## Volume per atom and density of states near the Fermi level for a set of crystals of space group P-6m2

Calculations with PBEsol in VASP give the volume per atom and density of states near the Fermi level of the 9 crystals of space group P-6m2 listed here. Mean atomic masses are given for reference. They follow from the chemical formulas and are not results of the calculations.

| crystal | volume per atom (Å³) | DOS within 0.2 eV of the Fermi level (states/eV per atom) | mean atomic mass (u) |
|---|---|---|---|
| GaIn2BTe6 | 29.236 | 0.41 | 107.58 |
| Zr3Hf2Ga | 21.216 | 0.87 | 116.73 |
| Cu3BiP | 19.312 | 0.51 | 86.12 |
| PtIr9 | 14.247 | 1.25 | 192.51 |
| NiPtIr6 | 13.883 | 1.71 | 175.89 |
| Ru4Mo | 13.719 | 0.94 | 100.05 |
| DyFeNi4 | 13.144 | 1.71 | 75.52 |
| CoCu3 | 11.102 | 0.64 | 62.39 |
| Fe7Co | 9.809 | 1.29 | 56.23 |

The largest volume per atom in the table belongs to GaIn2BTe6 (29.236 Å³), the smallest to Fe7Co (9.809 Å³). There is a tendency for a higher mean atomic mass to go with a larger volume per atom. PtIr9 and GaIn2BTe6 go against this tendency. The mean atomic mass of PtIr9 is higher (192.51 u against 107.58 u), while its volume per atom is smaller: 14.247 Å³ against 29.236 Å³. Likewise, the volume per atom of NiPtIr6 is smaller than that of Cu3BiP (13.883 Å³ and 19.312 Å³), even though NiPtIr6 has a higher mean atomic mass (175.89 u and 86.12 u).